The table lists the calculated bulk modulus and lattice parameter c of 8 crystals of space group P2_1 that contain silicon, obtained at the PBEsol level with VASP.

```
crystal	bulk modulus (GPa)	c (Å)
SiCO4	59	6.21
SiGeN2O	95	5.39
NiRuSiGe	203	4.69
Ru2SiGe	212	4.77
CoIrSiGe	226	4.70
NiRuSi2	232	4.56
FePtSi2	234	4.65
CoIrSi2	260	4.58
```

No crystal in the table exceeded the bulk modulus of CoIrSi2, which came to 260 GPa, and none fell below the 59 GPa of SiCO4. Crystals with a larger lattice parameter c mostly had a lower bulk modulus. One exception was Ru2SiGe compared with NiRuSiGe. Its lattice parameter c was larger, at 4.77 Å versus 4.69 Å, but its bulk modulus, at 212 GPa, was higher than the 203 GPa of NiRuSiGe.